Below are 13 crystals of space group R-3m. Their volume per atom, elastic constant C11, Poisson's ratio and elastic constant C13 were computed at the PET-OMat-S level with UPET.

| crystal | volume per atom (Å³) | C11 (GPa) | Poisson's ratio | C13 (GPa) |
|---|---|---|---|---|
| Be2AlGaIr4 | 12.59 | 380 | 0.2963 | 169.90 |
| Hf3TaC4 | 12.16 | 487 | 0.2043 | 138.71 |
| HfNbGe2 | 19.13 | 182 | 0.3686 | 124.72 |
| Hf5SiN8 | 12.52 | 386 | 0.3122 | 124.63 |
| Cu4Ru | 12.38 | 280 | 0.3264 | 97.65 |
| Co2Ni2Ru | 11.61 | 372 | 0.2676 | 89.28 |
| Ga4InN5 | 10.43 | 380 | 0.2418 | 68.77 |
| Ga2AsP | 18.37 | 125 | 0.3278 | 59.11 |
| GdLuTe2 | 29.11 | 83 | 0.3435 | 55.55 |
| SrZrBi2 | 32.48 | 66 | 0.3329 | 43.00 |
| CdPbSe2 | 26.75 | 81 | 0.3211 | 38.08 |
| SiSn | 27.60 | 69 | 0.3118 | 33.39 |
| Cs2ZrFe3F12 | 18.46 | 53 | 0.2814 | 17.28 |

Of all the crystals, HfNbGe2 has the highest Poisson's ratio, with 0.3686. At the other end stands Hf3TaC4, with 0.2043. There is a general trend between the Poisson's ratio and the volume per atom. It is not strict, but a higher Poisson's ratio mostly means a larger volume per atom. An exception to the trend: Cu4Ru has a higher Poisson's ratio than Cs2ZrFe3F12 (0.3264 against 0.2814), but a smaller volume per atom (12.38 Å³ against 18.46 Å³). Next, compare Ga2AsP with SiSn. This comparison also goes against the tendency. The Poisson's ratio is 0.3278 for Ga2AsP and 0.3118 for SiSn, so the Poisson's ratio of Ga2AsP is higher. The volume per atom is 18.37 Å³ for Ga2AsP and 27.60 Å³ for SiSn. Thus the volume per atom of Ga2AsP is smaller than that of SiSn. Two crystals can match in the Poisson's ratio and still differ in the volume per atom. For Cu4Ru and CdPbSe2 the Poisson's ratios are 0.3264 and 0.3211. The volumes per atom are 12.38 Å³ and 26.75 Å³.